## Point defects in crystals that contain tantalum: density of states near the Fermi level and substitution energy

The table lists the density of states near the Fermi level and substitution energy of 11 point defects in crystals that contain tantalum. All values were calculated with r2SCAN+D3(BJ) in VASP 6.6.1.

| crystal | crystal structure | defect | DOS within 0.4 eV of the Fermi level (states/eV per atom) | substitution energy (eV) |
|---|---|---|---|---|
| TaS2 | CdI2 type | P-doped, cell of 27 atoms | 0.42 | 1.432 |
| TaWSeS3 | P3m1 | P-doped, cell of 36 atoms | 0.42 | 1.412 |
| TaWS4 | P-3m1 | N-doped, cell of 36 atoms | 0.32 | 1.339 |
| Ta2CuS4 | P3m1 | Br-doped, cell of 28 atoms | 0.29 | 1.132 |
| Hf2TiTaSe8 | C2/m | Te-doped, cell of 36 atoms | 0.35 | 0.839 |
| Ta2Sn3Se10 | C2/m | In-doped, cell of 30 atoms | 0.26 | −0.095 |
| TaSnSeS3 | Pm | Ga-doped, cell of 24 atoms | 0.29 | −0.333 |
| TaSe2 | P-6m2 | S-doped, cell of 36 atoms | 0.64 | −0.490 |
| HfTaTeSe3 | Pm | S-doped, cell of 24 atoms | 0.40 | −0.495 |
| TaWSe4 | P-3m1 | Cl-doped, cell of 36 atoms | 0.32 | −0.951 |
| Ta2Se | P4/nmm | Ti-doped, cell of 24 atoms | 0.48 | −1.220 |

Knowing the substitution energy of a crystal here says little about its density of states near the Fermi level. The substitution energy of S-doped TaSe2 (−0.490 eV) is close to that of S-doped HfTaTeSe3 (−0.495 eV). The density of states near the Fermi level is not. It is 0.64 states/eV per atom for S-doped TaSe2 and 0.40 states/eV per atom for S-doped HfTaTeSe3. The mean substitution energy is −0.167 eV for the 8 crystals that contain selenium. It is 1.301 eV for the remaining ones. The lowest substitution energy belongs to Ti-doped Ta2Se (−1.220 eV). The highest belongs to P-doped TaS2 (1.432 eV).

All defects are neutral, and their energies refer to exchange of atoms with the pure elements.